# Values of Debye temperature and Young's modulus in crystals that contain cadmium

Calculated Debye temperature and Young's modulus (method Stillinger-Weber, code LAMMPS) are tabulated for 18 crystals that contain cadmium.

| crystal | elastic Debye temperature (K) | Young's modulus (GPa) |
|---|---|---|
| ZnCd4HgS6 (Pm) | 296 | 88.2 |
| ZnCd2HgSe4 (Pm) | 233 | 71.1 |
| Cd4Te3S (P-43m) | 212 | 59.8 |
| ZnCd2Te3 (P3m1) | 195 | 52.8 |
| ZnCd2HgS4 (Cm) | 283 | 83.6 |
| Cd2Hg2SeS3 (Cm) | 243 | 78.0 |
| ZnCd2HgSe4 (Cm) | 234 | 71.7 |
| ZnCd4Se5 (Cm) | 259 | 78.5 |
| ZnCd2Hg2S5 (Imm2) | 256 | 76.4 |
| Zn3CdTeSe2S (Cm) | 282 | 83.2 |
| Zn3CdTeSe3 (R3m) | 267 | 79.5 |
| Zn3CdSe4 (P-43m) | 274 | 79.7 |
| Zn2CdHg2Te5 (Cm) | 171 | 47.3 |
| ZnCdHg2Te4 (I-42m) | 164 | 45.7 |
| ZnCd2HgTe4 (Cm) | 178 | 49.1 |
| Cd8Te7Se (Pmm2) | 195 | 54.1 |
| Cd5HgTe5S (Cm) | 193 | 54.5 |
| ZnCd2Hg2Se5 (Imm2) | 213 | 64.7 |

ZnCd4HgS6 has the highest Debye temperature in the table (296 K), and ZnCdHg2Te4 has the lowest Debye temperature (164 K). The Debye temperature follows the Young's modulus in most cases: a higher Young's modulus, a higher Debye temperature. Cd5HgTe5S and ZnCd2Te3 do not follow this: Cd5HgTe5S has the higher Young's modulus (54.5 GPa against 52.8 GPa), but its Debye temperature is lower (193 K against 195 K). Of the entries, 9 contain tellurium. Their mean Debye temperature is 206 K, compared with 255 K for the remainder.